Here we compare densities of states near the Fermi level for 11 crystals of two elements. The values come from calculations with HSE06, run in VASP. Before these calculations, the crystal structures had been relaxed with another method, r2SCAN. Mean atomic mass needs no calculation. The formula alone gives it.

| crystal | structure | DOS within 0.2 eV of the Fermi level (states/eV per atom) | mean atomic mass (u) |
|---|---|---|---|
| AlPt4 | I4/m | 0.639 | 161.46 |
| Ta2Al3 | I4/mmm | 0.581 | 88.57 |
| Zr3Ga | Cu3Au type | 0.579 | 85.85 |
| Al2Mo3 | P4/mbm | 0.519 | 68.36 |
| MoSe2 | rutile | 0.475 | 84.63 |
| YSb | CsCl type | 0.418 | 105.33 |
| AlNi | R-3m | 0.249 | 42.84 |
| CuAg | R-3m | 0.230 | 85.71 |
| AlB2 | P6/mmm | 0.105 | 16.20 |
| Si2C | I4_1/amd | 0.078 | 22.73 |
| PtSi4 | Ccce | 0.054 | 61.48 |

- In most cases, the mean atomic mass is higher when the density of states near the Fermi level is higher. This is a tendency, not a law.
- Not every crystal fits. Zr3Ga has a higher density of states near the Fermi level than YSb (0.579 states/eV per atom against 0.418 states/eV per atom), but a lower mean atomic mass (85.85 u against 105.33 u).
- Density of states near the Fermi level spans from 0.054 states/eV per atom for PtSi4 to 0.639 states/eV per atom for AlPt4. So AlPt4 has the highest density of states near the Fermi level and PtSi4 the lowest density of states near the Fermi level.